The table below lists the work function, surface energy, maximum atomic spin moment and mean nearest-neighbour distance of 7 films that contain oxygen, all calculated with PBEsol in the unnamed plane-wave code.

```
crystal	crystal structure	film	work function (eV)	surface energy (J/m²)	max. spin moment of an atom (μB)	mean nearest-neighbour distance (Å)
TiNiO3(0001)	R-3	4.5 Å	2.20	1.950	1.467	1.812
NiCuO4(110)	Imma	7.9 Å	6.71	0.876	0.240	1.823
MgZnCuO3(11-20)	P3m1	4.8 Å	4.91	1.080	0.533	1.868
CaRuO3(100)	Pnma	8.3 Å	4.53	1.404	0.875	1.999
CrAg2O2(10-10)	P-3m1	10.1 Å	4.50	1.132	2.357	2.036
Mg4VO5(001)	I4/m	6.4 Å	2.22	1.054	2.259	2.103
Sr2CoCu2S2O2(100)	I4/mmm	7.6 Å	3.88	0.910	2.101	2.176
```

CrAg2O2(10-10) comes out with the largest maximum atomic spin moment, at 2.357 μB, while NiCuO4(110) has the smallest maximum atomic spin moment, at 0.240 μB. On the whole, the maximum atomic spin moment and the work function move in opposite directions: a larger maximum atomic spin moment tends to come with a smaller work function. CrAg2O2(10-10) and TiNiO3(0001) do not follow this. The maximum atomic spin moment of CrAg2O2(10-10) is larger (2.357 μB versus 1.467 μB), but its work function of 4.50 eV is larger than the 2.20 eV of TiNiO3(0001). The 3 crystals that contain copper have a mean maximum atomic spin moment of 0.958 μB, the others one of 1.740 μB.